## Crystals that contain oxygen: density and volume per atom

For 15 crystals that contain oxygen, the density and volume per atom given below were obtained from CHGNet 0.3.0 calculations carried out in the chgnet package. The mean atomic mass listed in the table is obtained from the formula and does not depend on the calculations.

```json
[
  {"crystal": "Mg4TiSnO8 (F-43m)", "density (g/cm³)": 4.12, "mean atomic mass (u)": 28, "volume per atom (Å³)": 11.290},
  {"crystal": "AlBiO3 (R3c)", "density (g/cm³)": 8.30, "mean atomic mass (u)": 57, "volume per atom (Å³)": 11.368},
  {"crystal": "AlAgO2 (P6_3/mmc)", "density (g/cm³)": 6.07, "mean atomic mass (u)": 42, "volume per atom (Å³)": 11.407},
  {"crystal": "Ca2ScVO6 (P2_1/c)", "density (g/cm³)": 3.79, "mean atomic mass (u)": 27, "volume per atom (Å³)": 11.921},
  {"crystal": "VInO3 (R32)", "density (g/cm³)": 5.90, "mean atomic mass (u)": 43, "volume per atom (Å³)": 12.029},
  {"crystal": "GaIn3O6 (R3)", "density (g/cm³)": 6.84, "mean atomic mass (u)": 51, "volume per atom (Å³)": 12.381},
  {"crystal": "LaMnO3 (R-3c)", "density (g/cm³)": 6.44, "mean atomic mass (u)": 48, "volume per atom (Å³)": 12.471},
  {"crystal": "SrRuO3 (cubic perovskite)", "density (g/cm³)": 6.22, "mean atomic mass (u)": 47, "volume per atom (Å³)": 12.640},
  {"crystal": "TaVCdO6 (Cm)", "density (g/cm³)": 6.23, "mean atomic mass (u)": 49, "volume per atom (Å³)": 13.044},
  {"crystal": "HfTiPb2O6 (I4mm)", "density (g/cm³)": 8.84, "mean atomic mass (u)": 74, "volume per atom (Å³)": 13.835},
  {"crystal": "NaVO3 (C2/c)", "density (g/cm³)": 2.68, "mean atomic mass (u)": 24, "volume per atom (Å³)": 15.129},
  {"crystal": "BaNaNbBiO6 (F-43m)", "density (g/cm³)": 6.06, "mean atomic mass (u)": 56, "volume per atom (Å³)": 15.296},
  {"crystal": "Ba2LaIrO6 (R-3)", "density (g/cm³)": 7.20, "mean atomic mass (u)": 70, "volume per atom (Å³)": 16.177},
  {"crystal": "SiO2 (Ima2)", "density (g/cm³)": 1.81, "mean atomic mass (u)": 20, "volume per atom (Å³)": 18.402},
  {"crystal": "RbKPt2O3 (R-3m)", "density (g/cm³)": 4.44, "mean atomic mass (u)": 80, "volume per atom (Å³)": 30.047}
]
```

No crystal in the table exceeds the density of HfTiPb2O6 (8.84 g/cm³), and none falls below that of SiO2 (1.81 g/cm³). Mean atomic mass and density are positively correlated in this set: crystals whose mean atomic mass is higher mostly have a higher density. RbKPt2O3 and LaMnO3 run counter to this tendency. With 80 u, RbKPt2O3 has a higher mean atomic mass than LaMnO3 with 48 u, but a lower density: 4.44 g/cm³ compared with 6.44 g/cm³. That RbKPt2O3 is less dense than LaMnO3 while having heavier atoms is explained by the greater room its atoms occupy, with a volume per atom of 30.047 Å³ against 12.471 Å³. Density is mean atomic mass divided by volume per atom, so this is the whole explanation.